## Computed ionisation energy, minimum direct gap and electron affinity for a set of sheets that contain oxygen

The following table gathers calculated values of the ionisation energy, minimum direct gap and electron affinity for 7 sheets that contain oxygen. All of them come from r2SCAN calculations carried out in VASP. The crystal structures had been relaxed beforehand with PBEsol.

```
crystal,ionisation energy (eV),minimum direct gap (eV),electron affinity (eV)
NiPtO4,7.636,0.71,6.92
NbI2O,5.485,1.27,4.26
SnO,5.686,3.15,2.83
AlClO,8.263,7.07,1.42
TiGeO3,6.028,2.27,4.04
ZnO,4.841,3.56,3.44
GeSiO3,6.247,5.13,1.42
```

There is a general tendency for the electron affinity to be smaller where the minimum direct gap is larger. One exception is ZnO: its minimum direct gap of 3.56 eV is larger than that of SnO (3.15 eV), but its electron affinity, 3.44 eV, is larger than the 2.83 eV of SnO.